Calculations with PBEsol in Quantum ESPRESSO yield the degree of spin polarisation near the Fermi level, formation energy and density of states near the Fermi level of the 10 crystals of space group Pmn2_1 in the table. The column of mean atomic mass is derived from the formula rather than calculated.

| crystal | mean atomic mass (u) | degree of spin polarisation (%) | formation energy (eV/atom) | DOS within 0.2 eV of the Fermi level (states/eV per atom) |
|---|---|---|---|---|
| MnFeP2 | 43.2 | 51.70 | −0.746 | 0.63 |
| FeCoB2 | 34.1 | 68.48 | −0.431 | 0.61 |
| VFeAs2 | 64.2 | 0.74 | −0.357 | 0.77 |
| VNiSiGe | 52.6 | 13.53 | −0.234 | 0.49 |
| MnCoB2 | 33.9 | 48.14 | −0.470 | 0.51 |
| VNiAs2 | 64.9 | 26.82 | −0.385 | 0.68 |
| CoRuSiGe | 65.2 | 15.55 | −0.405 | 0.61 |
| VSO | 33.0 | 19.93 | −1.543 | 0.55 |
| FeHO2 | 22.2 | 99.71 | −1.239 | 0.47 |
| VCoAs2 | 64.9 | 0.34 | −0.366 | 0.60 |

A higher degree of spin polarisation near the Fermi level mostly goes with a lower formation energy. A counterexample is FeCoB2, whose degree of spin polarisation near the Fermi level of 68.48 % is higher than the 19.93 % of VSO, while its formation energy, −0.431 eV/atom, is higher than the −1.543 eV/atom found for VSO. The comparison of VNiSiGe with VCoAs2 runs counter to the tendency as well: a higher degree of spin polarisation near the Fermi level, 13.53 % as opposed to 0.34 %, goes with a formation energy that is higher, −0.234 eV/atom as opposed to −0.366 eV/atom. A mean degree of spin polarisation near the Fermi level of 12.27 % holds for the 5 crystals that contain vanadium, and one of 56.72 % for the others.